# Volume per atom, effective electron mass, formation energy and band gap in a set of crystals that contain sodium

To get a feel for how such data can be read, we start from a table of 9 crystals that contain sodium. Their volume per atom, effective electron mass, formation energy and band gap were calculated with PBE in VASP.

```
crystal        structure  volume per atom (Å³)  electron mass (mₑ)  formation energy (eV/atom)  band gap (eV)
Cs2Na2TeS           P4mm                  36.1               0.253                      -1.027          2.036
Na3LiBrCl3          Imm2                  29.1               0.472                      -1.732          4.426
Na5SrCaP3          I-4m2                  26.0               0.163                      -0.547          0.653
Na2LiInP2          P-4m2                  21.0               0.080                      -0.484          0.447
KNaO        half-Heusler                  19.0               0.356                      -1.044          1.676
NaNbBi2O6           P4mm                  15.1               0.429                      -1.745          1.463
Na6TaNbO16            C2                  13.1               1.683                      -1.379          2.714
NaSc2AgO4           C2/m                  12.6               0.481                      -2.505          2.239
Na4LiF5           I4/mmm                  12.2               0.628                      -2.738          6.101
```

The volume per atom and the formation energy generally go up together here: where the volume per atom is larger, the formation energy is usually higher too. We should not expect the rule to hold for every pair. For Cs2Na2TeS and Na2LiInP2, the volume per atom values are 36.1 Å³ and 21.0 Å³, so Cs2Na2TeS has the larger one, but the formation energy values are -1.027 eV/atom and -0.484 eV/atom, and the formation energy of Cs2Na2TeS is lower. The tendency also fails for Na3LiBrCl3 compared with KNaO. Here Na3LiBrCl3 is the crystal with the larger volume per atom (29.1 Å³ versus 19.0 Å³), and still its formation energy is lower, since it comes to -1.732 eV/atom, whereas KNaO has -1.044 eV/atom. Reading down the column, we find that the volume per atom is largest for Cs2Na2TeS, at 36.1 Å³, and smallest for Na4LiF5, at 12.2 Å³. It can also help to split the table into groups. The 4 crystals that contain oxygen have a mean volume per atom of 14.9 Å³, while the rest have a mean of 24.9 Å³.

It is worth remembering that such calculations say nothing about whether each of these crystals can be produced, and a few of them exist only on paper.